**Calculated effective electron mass and refractive index for crystals of two elements**

Below are 17 crystals of two elements with their effective electron mass and refractive index. All values were calculated with PBE using Quantum ESPRESSO.

```
crystal               electron mass (mₑ)  long-wavelength refractive index
SiO2 (P4_12_12)                    0.545                              1.49
NaCl (rock salt)                   0.405                              1.58
CdF2 (rutile)                      0.432                              1.60
BaCl2 (fluorite)                   0.404                              1.70
CaCl2 (fluorite)                   0.848                              1.76
NaH (rock salt)                    0.475                              1.77
Al2O3 (R-3c)                       0.373                              1.81
K2Se (antifluorite)                0.324                              1.82
LiBr (rock salt)                   0.350                              1.85
CaO (rock salt)                    0.576                              1.94
MgH2 (Pbcn)                        0.522                              2.02
Li2Se (antifluorite)               0.380                              2.08
LiH (rock salt)                    0.291                              2.09
GeO2 (rutile)                      0.211                              2.15
GaN (wurtzite)                     0.158                              2.45
AlP (wurtzite)                     0.328                              2.87
BAs (wurtzite)                     0.317                              3.10
```

BAs has the highest refractive index (3.10), while SiO2 has the lowest refractive index (1.49). As a tendency, a higher refractive index goes with a smaller effective electron mass. Compare CaO with BaCl2: the refractive index is 1.94 against 1.70, so higher for CaO, while the effective electron mass of CaO is larger, 0.576 mₑ against 0.404 mₑ. MgH2 and Al2O3 also run against the tendency. The refractive index of MgH2 is higher (2.02 versus 1.81), but its effective electron mass is larger than that of Al2O3 (0.522 mₑ versus 0.373 mₑ).